### Computed band gaps of crystals with the rock-salt structure

For 7 crystals with the rock-salt structure, I calculated the band gaps with HSE06@PBE in GPAW, and the results are in the table below. These calculations start from structures that had already been relaxed with PBEsol. Only the mean atomic mass is not a result of the calculations, since it follows from the formula.

```
crystal  band gap (eV)  mean atomic mass (u)
MgSe              2.73                  51.6
GaN               1.64                  41.9
GeTe              0.36                 100.1
SrTe              2.40                 107.6
CaS               3.51                  36.1
NaH               4.85                  12.0
BeO              10.35                  12.5
```

Of all the crystals here, BeO has the largest band gap (10.35 eV) and GeTe the smallest (0.36 eV). There is a tendency for a higher mean atomic mass to come with a smaller band gap. Compare MgSe with GaN. The mean atomic mass of MgSe is higher (51.6 u against 41.9 u), and still its band gap of 2.73 eV is larger than that of GaN, which is 1.64 eV.